This table gives calculated effective electron mass and formation energy for 11 crystals that contain carbon. The method is r2SCAN, and the program is VASP 6.6.1.

```
crystal    structure  electron mass (mₑ)  formation energy (eV/atom)
Si2GeC         I-42d                 0.3                      0.0996
Si14GeC        P-4m2                 0.3                      0.0783
SiSnC2        P6_3mc                 0.3                      0.3418
Si3GeSnC5     C222_1                 0.4                      0.0607
CdAgHCO3       P-6m2                 0.4                     -0.8368
Ca3Mg5C16       Fmmm                 0.5                      0.0984
TaGaC2        P6_3mc                 0.6                      0.1421
SiCO4          F-43m                 0.7                     -1.8087
ZnCdC2N4        R-3m                 0.7                     -0.0840
SiCO4          P-6m2                 0.7                     -1.7785
SrAgCO3F       P-6m2                 0.7                     -2.0180
```

There is a tendency for the effective electron mass to be smaller in crystals whose formation energy is higher. The tendency does not hold for TaGaC2 and Si14GeC. The formation energy of TaGaC2 is higher (0.1421 eV/atom against 0.0783 eV/atom), but its effective electron mass is larger (0.6 mₑ against 0.3 mₑ). Si2GeC and Ca3Mg5C16 have nearly the same formation energy, 0.0996 eV/atom and 0.0984 eV/atom, but clearly different effective electron masses: 0.3 mₑ and 0.5 mₑ. Among the 4 crystals that contain oxygen, the mean formation energy is -1.6105 eV/atom. The other crystals give a mean of 0.1053 eV/atom. The formation energy ranges from -2.0180 eV/atom for SrAgCO3F to 0.3418 eV/atom for SiSnC2.